Crystals of two elements compared by transverse speed of sound, mean nearest-neighbour distance, Poisson's ratio and longitudinal speed of sound

This entry collects the transverse speed of sound, mean nearest-neighbour distance, Poisson's ratio and longitudinal speed of sound of 15 crystals of two elements. All values come from PET-OMat-S calculations run in UPET.

```
crystal    structure  transverse speed of sound (km/s)  mean nearest-neighbour distance (Å)  Poisson's ratio  longitudinal speed of sound (km/s)
SnBi       rock salt                              1.32                                3.177           0.3621                                2.84
Si5Ge7            C2                              3.28                                2.432           0.1912                                5.31
Co3O4          Fd-3m                              3.59                                1.933           0.3245                                7.04
BaSi2         P4_332                              2.35                                2.780           0.3031                                4.43
Co3Cu           R-3m                              3.00                                2.468           0.3007                                5.62
Co3Pd           R-3m                              3.02                                2.500           0.2942                                5.59
InPt       CsCl type                              1.37                                2.874           0.4060                                3.45
Ge7Sn3           R3m                              2.28                                2.576           0.2582                                3.99
TaW4            Fmmm                              2.50                                2.752           0.3143                                4.81
NbMo          P4/nmm                              2.57                                2.777           0.3670                                5.61
Au2As3          C2/m                              1.41                                2.471           0.3693                                3.11
WMo        CsCl type                              3.03                                2.748           0.2893                                5.57
BaAl2    cubic Laves                              3.05                                3.193           0.1599                                4.79
Cu3Rh           Cmmm                              2.39                                2.591           0.3508                                4.99
KF         rock salt                              2.65                                2.711           0.2567                                4.63
```

Sorting the table by transverse speed of sound shows the longitudinal speed of sound changing in the same direction in most cases, if not in all. Not every pair follows it, however. For BaAl2 the transverse speed of sound is 3.05 km/s and for NbMo it is 2.57 km/s, so BaAl2 has the higher transverse speed of sound, but its longitudinal speed of sound of 4.79 km/s is lower than the 5.61 km/s found for NbMo. Averaged over the 3 crystals that contain cobalt, the transverse speed of sound is 3.20 km/s, against 2.35 km/s for the rest. No crystal here exceeds Co3O4 in transverse speed of sound, and none falls below SnBi, whose value of 1.32 km/s compares with 3.59 km/s for Co3O4.